**Crystals that contain palladium and their volume per atom and density**

We ran LDA calculations in VASP 6.6.1 for 14 crystals that contain palladium. The table shows the resulting volume per atom and density. The mean atomic mass is not a calculated result. It follows from the formula.

\begin{tabular}{lrrrr}
\hline
crystal & structure & volume per atom (Å³) & mean atomic mass (u) & density (g/cm³) \\
\hline
Au3Pd & Cu3Au type & 15.93 & 174.3 & 18.2 \\
LuPd & CsCl type & 18.90 & 140.7 & 12.4 \\
Pd3Bi & Fm-3m & 16.55 & 132.1 & 13.2 \\
PdTe2 & CdI2 type & 23.38 & 120.5 & 8.6 \\
LaPd2 & I4/mmm & 21.81 & 117.2 & 8.9 \\
PdSn4 & Ccce & 22.95 & 116.3 & 8.4 \\
PdSn & Pnma & 18.53 & 112.6 & 10.1 \\
LaPd3B & Pm-3m & 16.03 & 93.8 & 9.7 \\
ScPd3 & Cu3Au type & 14.93 & 91.1 & 10.1 \\
CuPd & CsCl type & 12.60 & 85.0 & 11.2 \\
CuPd & R-3m & 12.74 & 85.0 & 11.1 \\
TiPd & CsCl type & 14.96 & 77.1 & 8.6 \\
Pd2B & Pnnm & 12.14 & 74.5 & 10.2 \\
Li2Pd & P6/mmm & 12.86 & 40.1 & 5.2 \\
\hline
\end{tabular}

Crystals with a higher mean atomic mass tend to have a larger volume per atom as well. The trend is not strict. For Au3Pd the mean atomic mass is 174.3 u, for PdSn4 it is 116.3 u. So Au3Pd has the higher mean atomic mass. But the volume per atom of Au3Pd (15.93 Å³) is smaller than that of PdSn4 (22.95 Å³). The volume per atom spans from 12.14 Å³ for Pd2B to 23.38 Å³ for PdTe2.